**Comparison of formation energy, density of states near the Fermi level and degree of spin polarisation near the Fermi level across crystals that contain aluminium**

For 9 crystals that contain aluminium, the formation energy, density of states near the Fermi level and degree of spin polarisation near the Fermi level were calculated with PBEsol in VASP 6.6.1. The results follow. The mean atomic mass follows directly from each formula and is not a calculated quantity.

```
crystal       structure  mean atomic mass (u)  formation energy (eV/atom)  DOS within 0.2 eV of the Fermi level (states/eV per atom)  degree of spin polarisation (%)
Al2FeB6            C2/m                    19                      -0.090                                                       0.25                             12.9
AlFeAs2O6          C2/m                    33                      -1.365                                                       0.30                             61.9
ZrVAl6           P4/mmm                    38                      -0.310                                                       0.63                             31.6
MnAl5Co2Ni2      P4/mmm                    43                      -0.570                                                       0.50                             17.9
VAl2Ge           P4/mmm                    44                      -0.035                                                       0.61                              4.2
Lu2TiAlO6          I4/m                    52                      -3.188                                                       0.51                             91.0
AlNi7            I4/mmm                    55                      -0.217                                                       1.29                             67.8
MnAlIn             Fmmm                    66                       0.009                                                       0.61                             22.2
MnAl5Co2PtIr         Pm                    70                      -0.679                                                       0.43                             40.4
```

Lu2TiAlO6 shows the highest degree of spin polarisation near the Fermi level of the set, 91.0 %, and VAl2Ge the lowest, 4.2 %. Crystals with a higher degree of spin polarisation near the Fermi level tend to have a lower formation energy. AlNi7 and MnAl5Co2Ni2 depart from this. AlNi7 has the higher degree of spin polarisation near the Fermi level (67.8 % against 17.9 %), yet its formation energy is higher (-0.217 eV/atom against -0.570 eV/atom).